## Crystals that contain thallium, with calculated volume per atom, formation energy and electronic permittivity

This table gives the volume per atom, formation energy and electronic permittivity of 6 crystals that contain thallium. The values come from PBEsol calculations run in VASP.

```
crystal	volume per atom (Å³)	formation energy (eV/atom)	electronic relative permittivity
CsRbTl2Cl6 (F-43m)	33.37	-1.3262	5.40
CsTlP2S6 (Imm2)	26.83	-0.5267	5.02
CsTiTlBr6 (P3m1)	32.02	-1.4162	4.86
VTlO3 (R-3)	24.10	-1.4682	4.21
CsTlSnCl6 (F-43m)	28.62	-1.3163	3.47
Al2TlAgF8 (I4/mmm)	13.36	-2.7921	2.74
```

In most cases, the crystal with the higher electronic permittivity also has the larger volume per atom. Some pairs break this pattern. CsTlP2S6 and CsTiTlBr6 go against this tendency. CsTlP2S6 has the higher electronic permittivity of the two (5.02 against 4.86). Yet its volume per atom is smaller (26.83 Å³ against 32.02 Å³). Among these crystals, the volume per atom is largest for CsRbTl2Cl6 (33.37 Å³). It is smallest for Al2TlAgF8 (13.36 Å³).